# Lattice parameter a, Young's modulus and elastic constant C44 of crystals of space group P31m that contain nitrogen, computed values

Listed here are 6 crystals of space group P31m that contain nitrogen together with their lattice parameter a, Young's modulus and elastic constant C44, which were computed with PET-OMat-S+D3(BJ) using UPET.

\begin{tabular}{lrrr}
\hline
crystal & a (Å) & Young's modulus (GPa) & C44 (GPa) \\
\hline
In6As5N & 7.23 & 66.8 & 21 \\
ScIn5N6 & 6.14 & 141.3 & 52 \\
GaIn2B3P3N3 & 5.71 & 213.5 & 58 \\
Sc2Al3InN6 & 5.69 & 179.9 & 59 \\
In5BN6 & 5.88 & 169.3 & 63 \\
AlGa3In2N6 & 5.72 & 221.0 & 76 \\
\hline
\end{tabular}

Among the entries, In6As5N has the largest lattice parameter a at 7.23 Å, while Sc2Al3InN6 has the smallest, at 5.69 Å. In general, a larger lattice parameter a goes along with a lower Young's modulus in this set. The tendency does not hold for every pair. AlGa3In2N6 has the larger lattice parameter a (5.72 Å against 5.69 Å for Sc2Al3InN6), yet its Young's modulus of 221.0 GPa is higher than that of Sc2Al3InN6, at 179.9 GPa.